Table of band gaps for crystals that contain gallium

The calculations used B3LYP as implemented in the unnamed code. They were carried out for 7 crystals that contain gallium. The table gives the resulting band gaps. Structures were not relaxed in this step. They had been relaxed beforehand with PBEsol. Unlike the other columns, the mean atomic mass is fixed by the formula.

```
crystal      structure  band gap (eV)  mean atomic mass (u)
Sc2AlGaN4           Cm            2.6                 30.33
ScGaN2            R-3m            3.1                 35.67
Al4GaSbAs4         R3m            1.7                 59.91
NaLiGa2Se4      C222_1            3.2                 60.66
Ga2In3As2P3        R3m            1.1                 72.67
AlGaInSb3         Imm2            1.2                 96.13
GaInSb2            R3m            0.0                107.02
```

The largest band gap in the table belongs to NaLiGa2Se4, with 3.2 eV. The smallest belongs to GaInSb2, with 0.0 eV. The band gap and the mean atomic mass tend to move in opposite directions. This holds for most entries. NaLiGa2Se4 and Sc2AlGaN4 go against this tendency. NaLiGa2Se4 has the larger band gap, 3.2 eV against 2.6 eV. Yet its mean atomic mass is higher, 60.66 u against 30.33 u. The 3 crystals that contain indium have a mean band gap of 0.8 eV. The others have a mean of 2.6 eV.